Calculated volume per atom and minimum direct gap of crystals that contain barium

Every value in the table below is a calculated one: VASP was used with PBE to obtain the volume per atom and minimum direct gap of 14 crystals that contain barium.

| crystal | structure | volume per atom (Å³) | minimum direct gap (eV) |
|---|---|---|---|
| BaSr2Ti3O9 | Cmmm | 12.54 | 2.00 |
| Ba6Na2BiSbO12 | R-3 | 17.63 | 2.03 |
| Ba2AgSb | Heusler | 36.38 | 0.62 |
| BaSrTi2O6 | Imm2 | 12.93 | 2.17 |
| BaMgZrHfO6 | Pmmm | 14.32 | 1.94 |
| Ba2LaNbO6 | C2/m | 16.52 | 3.22 |
| Ba3ZrSn2O9 | P4/mmm | 14.77 | 1.55 |
| BaTiO3 | I4/m | 15.66 | 2.80 |
| BaCaZrTiO6 | F-43m | 13.47 | 2.38 |
| Ba2LaTaO6 | Fm-3m | 16.80 | 3.46 |
| BaCaZr2O6 | Fm-3m | 14.66 | 3.21 |
| BaSeO4 | F-43m | 19.15 | 3.32 |
| BaSrO2 | P4/mmm | 20.05 | 2.28 |
| Ba2NaReO6 | Fm-3m | 14.75 | 1.93 |

Ba2LaTaO6 stands out with the largest minimum direct gap in the table (3.46 eV), while the smallest minimum direct gap belongs to Ba2AgSb (0.62 eV). In this table the volume per atom and the minimum direct gap show no clear relation to each other. BaCaZr2O6 and Ba2NaReO6 have nearly the same volume per atom, 14.66 Å³ and 14.75 Å³, but clearly different values of minimum direct gap: 3.21 eV and 1.93 eV.